## Calculation of density of states near the Fermi level, mean nearest-neighbour distance and work function for films that contain indium

In the table, calculated values of the density of states near the Fermi level, mean nearest-neighbour distance and work function are given for 10 films that contain indium. The calculations were performed with GPAW 26.7.0 at the PBE level.

```
crystal          crystal structure                     film  DOS within 0.2 eV of the Fermi level (states/eV per atom)  mean nearest-neighbour distance (Å)  work function (eV)
In2BiAs(100)                     –  10 Å, As at the surface                                                       0.29                                 2.85               4.239
InAu(110)                   P4/mmm                   10.7 Å                                                       0.33                                 2.98               4.392
Li5Al9In6(100)                   –  10 Å, In at the surface                                                       0.36                                 2.82               4.054
In4Au(110)                    Ccce                    8.6 Å                                                       0.42                                 2.83               3.925
InHg(11-20)                   R-3m                    7.4 Å                                                       0.47                                 3.08               3.994
Li3In(100)                  I4/mmm                    6.3 Å                                                       0.47                                 2.87               3.307
MgIn(110)                   P4/mmm                   13.9 Å                                                       0.48                                 3.17               3.904
Al3In(100)                  I4/mmm                    4.2 Å                                                       0.61                                 2.90               4.302
MnInNi2(110)               Heusler                    8.6 Å                                                       0.66                                 2.53               4.462
InCuAuSb(11-20)               P3m1                    4.3 Å                                                       0.68                                 2.64               4.367
```

Of all entries, InCuAuSb(11-20) has the highest density of states near the Fermi level and In2BiAs(100) the lowest, with 0.68 states/eV per atom and 0.29 states/eV per atom respectively. From the values obtained, no clear connection between the density of states near the Fermi level and the mean nearest-neighbour distance is found.